We list below the lattice parameter a and density of states near the Fermi level of 13 crystals of the NiAs type. None of these numbers is measured: all come from LDA calculations run in SIESTA.

| crystal | a (Å) | DOS within 0.2 eV of the Fermi level (states/eV per atom) |
|---|---|---|
| PtPb | 4.30 | 0.48 |
| PtSn | 4.12 | 0.36 |
| AlSb | 4.05 | 0.39 |
| NiTe | 3.97 | 0.60 |
| NiSb | 3.89 | 0.51 |
| PtGe | 3.81 | 0.44 |
| IrAs | 3.70 | 0.54 |
| PtSi | 3.69 | 0.35 |
| NiSe | 3.63 | 0.63 |
| SbS | 3.56 | 0.43 |
| CrAs | 3.55 | 0.66 |
| NbAs | 3.39 | 0.51 |
| BS | 2.99 | 0.19 |

Knowing the lattice parameter a of a crystal in this table tells us little about its density of states near the Fermi level. The lattice parameter a ranges from 2.99 Å for BS up to 4.30 Å for PtPb.